For this numerical experiment the net spin moment per atom and volume per atom of 9 crystals that contain gold were calculated with PBEsol, using GPAW, and the results are collected in the following table.

| crystal | structure | net moment per atom (μB) | volume per atom (Å³) |
|---|---|---|---|
| KMnAuS2 | I-4m2 | 1.0 | 21.7 |
| VAu4 | I4/m | 0.4 | 16.6 |
| Zn2Cr3Au | P-3m1 | 1.7 | 14.7 |
| Mn2ZnAu | P4/mmm | 0.0 | 14.3 |
| Mn2Au | Fmmm | 0.0 | 14.3 |
| TiCu2Au | P4/mmm | 0.1 | 14.1 |
| V2FeAu | P4/mmm | 0.2 | 13.5 |
| Co5AuSn2 | Amm2 | 0.6 | 13.4 |
| Ni2AuPd | I-4m2 | 0.4 | 13.3 |

Across this table, the volume per atom and the net spin moment per atom show no clear relation to each other.